# Ionisation energy, minimum direct gap and electron affinity of films with (110) faces

The table lists ionisation energy, minimum direct gap and electron affinity for 13 films with (110) faces, calculated with LAK in VASP 6.6.1. All calculations used structures relaxed earlier with r2SCAN.

```
crystal,crystal structure,film,ionisation energy (eV),minimum direct gap (eV),electron affinity (eV)
SrCaTe2(110),P4/mmm,9.7 Å,4.79,2.393,2.4
SrSe(110),rock salt,6.6 Å,3.98,1.473,2.5
Ba2YNbO6(110),Fm-3m,6.0 Å,5.25,2.528,2.7
CaC2(110),I4/mmm,10.8 Å,5.26,2.308,3.2
AlN(110),zinc blende,4.7 Å,5.34,2.782,3.3
TiCoBi(110),half-Heusler,10.5 Å,4.25,0.384,3.9
Nb2O5(110),C2/m,7.3 Å,7.10,3.584,3.9
TaAlO4(110),I4_1md,4.6 Å,8.39,4.409,4.0
TiCoSb(110),half-Heusler,12.5 Å,4.41,0.430,4.0
InAs(110),zinc blende,10.7 Å,5.17,1.141,4.0
BAs(110),zinc blende,22.0 Å,5.34,1.932,4.6
HfSnO4(110),I4_1md,9.6 Å,8.24,3.112,5.2
HgS(110),zinc blende,22.9 Å,5.83,0.486,5.3
```

TaAlO4(110) has the largest minimum direct gap (4.409 eV), TiCoBi(110) the smallest minimum direct gap (0.384 eV). In most cases a crystal with a larger minimum direct gap also has a higher ionisation energy.

The trend does not hold for SrCaTe2(110) and HgS(110). SrCaTe2(110) has the larger minimum direct gap, 2.393 eV against 0.486 eV, but its ionisation energy is lower, 4.79 eV against 5.83 eV. Ba2YNbO6(110) and BAs(110) also depart from the tendency: the minimum direct gap of Ba2YNbO6(110) is larger (2.528 eV against 1.932 eV), but its ionisation energy is lower (5.25 eV against 5.34 eV). For the 4 crystals that contain oxygen, the minimum direct gap averages 3.408 eV. The remaining crystals average 1.481 eV.